### Calculated defect formation energy, outward shift of the neighbours, maximum shift of a host atom and density of states near the Fermi level for point defects in crystals that contain silver

Here are calculated values for 7 point defects in crystals that contain silver, covering defect formation energy, outward shift of the neighbours, maximum shift of a host atom and density of states near the Fermi level, obtained with r2SCAN using VASP.

```json
[
  {"crystal": "AgInTe2", "crystal structure": "R-3m", "defect": "Te-on-Ag antisite, cell of 28 atoms", "defect formation energy (eV)": 0.5, "mean outward shift of neighbours (Å)": 0.07, "max. shift of a host atom (Å)": 0.111, "DOS within 0.4 eV of the Fermi level (states/eV per atom)": 0.4},
  {"crystal": "Cu3Ag", "crystal structure": "Cu3Au type", "defect": "Ag-on-Cu antisite, cell of 32 atoms", "defect formation energy (eV)": 0.4, "mean outward shift of neighbours (Å)": 0.05, "max. shift of a host atom (Å)": 0.060, "DOS within 0.4 eV of the Fermi level (states/eV per atom)": 0.3},
  {"crystal": "ZrAg", "crystal structure": "R-3m", "defect": "Ag-on-Zr antisite, cell of 32 atoms", "defect formation energy (eV)": -0.4, "mean outward shift of neighbours (Å)": 0.00, "max. shift of a host atom (Å)": 0.069, "DOS within 0.4 eV of the Fermi level (states/eV per atom)": 0.8},
  {"crystal": "InAg9AuSn", "crystal structure": "P4mm", "defect": "Au-on-Ag antisite (next to 8 Ag, 2 Au and 2 Sn), cell of 24 atoms", "defect formation energy (eV)": -0.1, "mean outward shift of neighbours (Å)": 0.00, "max. shift of a host atom (Å)": 0.037, "DOS within 0.4 eV of the Fermi level (states/eV per atom)": 0.3},
  {"crystal": "Ta2Cu3Ag", "crystal structure": "P3m1", "defect": "Ag-on-Ta antisite (next to 6 Cu and 6 Ta), cell of 24 atoms", "defect formation energy (eV)": 0.6, "mean outward shift of neighbours (Å)": 0.00, "max. shift of a host atom (Å)": 0.078, "DOS within 0.4 eV of the Fermi level (states/eV per atom)": 0.5},
  {"crystal": "SrAg2Ge2", "crystal structure": "I4/mmm", "defect": "Ag-on-Sr antisite, cell of 25 atoms", "defect formation energy (eV)": 3.7, "mean outward shift of neighbours (Å)": -0.01, "max. shift of a host atom (Å)": 0.106, "DOS within 0.4 eV of the Fermi level (states/eV per atom)": 0.3},
  {"crystal": "Li2AgSn", "crystal structure": "Heusler", "defect": "Ag-on-Sn antisite, cell of 32 atoms", "defect formation energy (eV)": 0.4, "mean outward shift of neighbours (Å)": -0.04, "max. shift of a host atom (Å)": 0.043, "DOS within 0.4 eV of the Fermi level (states/eV per atom)": 0.3}
]
```

Crystals with a higher defect formation energy tend to have a larger maximum shift of a host atom as well, though the trend is not strict. The trend breaks for the Ag-on-Sn antisite in Li2AgSn relative to the Ag-on-Zr antisite in ZrAg, where a higher defect formation energy (0.4 eV rather than −0.4 eV) comes with a maximum shift of a host atom that is smaller, namely 0.043 Å rather than 0.069 Å. The defect formation energy spans from −0.4 eV for the Ag-on-Zr antisite in ZrAg up to 3.7 eV for the Ag-on-Sr antisite in SrAg2Ge2.

For all of these, the defects are neutral and the energies are referenced to atoms exchanged with the pure elements.